**Lattice parameter a and formation energy of crystals of space group Pmn2_1 that contain silicon**

Using SIESTA and PBEsol, the lattice parameter a and formation energy were calculated for 16 crystals of space group Pmn2_1 that contain silicon. The results are tabulated below.

| crystal | a (Å) | formation energy (eV/atom) |
|---|---|---|
| Si3Sn | 4.03 | 0.1005 |
| Co4SiGe | 3.73 | -0.3392 |
| NiPdSiGe | 3.32 | -0.4429 |
| Ni4SiGe | 3.76 | -0.4794 |
| Pt4SiGe | 3.54 | -0.4849 |
| VCo2NiSi2 | 3.62 | -0.5392 |
| CoPdSi2 | 3.21 | -0.5508 |
| NbCo2NiSi2 | 3.63 | -0.5897 |
| CoNiSi2 | 3.13 | -0.5930 |
| NiPtSi2 | 3.49 | -0.6253 |
| Pd4SiGe | 3.62 | -0.6300 |
| PdPtSi2 | 3.54 | -0.6479 |
| TiCo2NiSi2 | 3.63 | -0.6756 |
| Ti2Ni2SiGe | 3.68 | -0.8247 |
| HfTiSi2 | 3.69 | -0.8822 |
| ZrTiSi2 | 3.70 | -0.9340 |

The lattice parameters a range from 3.13 Å for CoNiSi2 to 4.03 Å for Si3Sn. The formation energy and the lattice parameter a appear to be unrelated for the crystals considered here. Of the crystals in the table, 4 contain palladium. Their mean lattice parameter a is 3.42 Å, while that of the rest is 3.64 Å. Replacing one element by the next one down its group lowers the lattice parameter a at each step: Ni4SiGe 3.76 Å, Pd4SiGe 3.62 Å, Pt4SiGe 3.54 Å. It should be kept in mind that these calculations do not establish whether each crystal can be made. Some of the crystals exist only on paper.